For 6 crystals of space group P-6m2 that contain nitrogen, the formation energy, Fermi velocity and lattice parameter a were calculated with optB88-vdW in VASP. The results are listed in the table below. The mean atomic mass is obtained from the formula alone and is not an outcome of the calculations.

```
crystal  mean atomic mass (u)  formation energy (eV/atom)  mean Fermi velocity (×10⁵ m/s)  a (Å)
Ti2CN                    30.4                     -1.3155                            4.28   3.55
V2CN                     32.0                     -0.8393                            3.89   3.42
BSbN2                    40.1                      1.4706                            4.59   3.45
TiNbN2                   42.2                     -1.4435                            2.24   2.95
VMoN2                    43.7                     -0.9617                            3.99   2.82
NbMoN2                   54.2                     -0.8668                            4.59   2.93
```

Crystals with a larger lattice parameter a tend to have a lower mean atomic mass. The tendency does not hold for BSbN2 and V2CN. The lattice parameter a of BSbN2, 3.45 Å, is larger than that of V2CN, 3.42 Å, but its mean atomic mass, 40.1 u, is higher than the 32.0 u of V2CN. Although the lattice parameter a of TiNbN2 (2.95 Å) is close to that of NbMoN2 (2.93 Å), the mean atomic mass of TiNbN2 is 42.2 u, clearly different from the 54.2 u of NbMoN2.